Computed work function and mean nearest-neighbour distance for films with (010) faces that contain silicon

Calculations with PBE, carried out in VASP, provide the work function and mean nearest-neighbour distance of the 10 films with (010) faces that contain silicon listed below.

| crystal | crystal structure | film | work function (eV) | mean nearest-neighbour distance (Å) |
|---|---|---|---|---|
| CoNiSi2(010) | Pmn2_1 | 5.2 Å | 4.930 | 2.2801 |
| ZrSiGe(010) | Fdd2 | 4.6 Å | 3.849 | 2.5630 |
| ZrHfSi2(010) | P2_1/m | 7.6 Å | 3.554 | 2.5510 |
| TiNbSi4(010) | Amm2 | 3.6 Å | 4.658 | 2.4668 |
| CoAgSi2(010) | Pmn2_1 | 13.0 Å | 5.021 | 2.3590 |
| NiPtSi2(010) | – | 12 Å, Pt at the surface | 4.702 | 2.3355 |
| HfPdSi(010) | Pnma | 5.8 Å | 4.386 | 2.5479 |
| Ni2SiGe(010) | P2_1/m | 6.9 Å | 4.633 | 2.2875 |
| HfTiSi2(010) | – | 10 Å, Hf at the surface | 3.938 | 2.5156 |
| PdW2Si2Ge(010) | – | 8 Å, Pd at the surface | 4.364 | 2.6206 |

As a rule, though not without exceptions, the crystals with the larger work function are those with the smaller mean nearest-neighbour distance. The tendency is not followed by CoAgSi2(010) and Ni2SiGe(010). Here CoAgSi2(010) has the larger work function, 5.021 eV compared with 4.633 eV, while its mean nearest-neighbour distance of 2.3590 Å is larger than the value of 2.2875 Å for Ni2SiGe(010).